Volume per atom, Young's modulus and Poisson's ratio for a set of crystals that contain scandium

We computed the volume per atom, Young's modulus and Poisson's ratio of 10 crystals that contain scandium with PET-MAD-S 1.6 in UPET 0.3.1. The values are listed below. Not all of these crystals are necessarily possible to make. Calculations like these cannot settle that, and some are known only on paper.

| crystal | structure | volume per atom (Å³) | Young's modulus (GPa) | Poisson's ratio |
|---|---|---|---|---|
| Y2Sc4AlGaN8 | P1 | 11.7 | 291.52 | 0.218 |
| Y2Sc3N5 | Immm | 12.7 | 322.17 | 0.178 |
| ScC | rock salt | 12.8 | 195.40 | 0.295 |
| ScInN2 | Pna2_1 | 15.0 | 128.26 | 0.339 |
| ScPd3 | Cu3Au type | 15.7 | 160.20 | 0.303 |
| LuSc2F9 | Cmmm | 17.3 | 99.00 | 0.314 |
| YScF6 | Fm-3m | 18.4 | 91.80 | 0.322 |
| Sc5ZrVTe2 | Amm2 | 22.5 | 90.41 | 0.263 |
| ScAlAs2 | P3m1 | 25.7 | 34.03 | 0.408 |
| LaSc2S4Cl | P4/mmm | 28.9 | 44.93 | 0.367 |

Looking down the table, one sees that the Poisson's ratio mostly runs opposite to the Young's modulus: crystals with a higher Young's modulus usually have a lower Poisson's ratio. ScInN2 is an exception to this trend: its Young's modulus is higher than that of Sc5ZrVTe2 (128.26 GPa against 90.41 GPa), yet its Poisson's ratio is higher (0.339 against 0.263).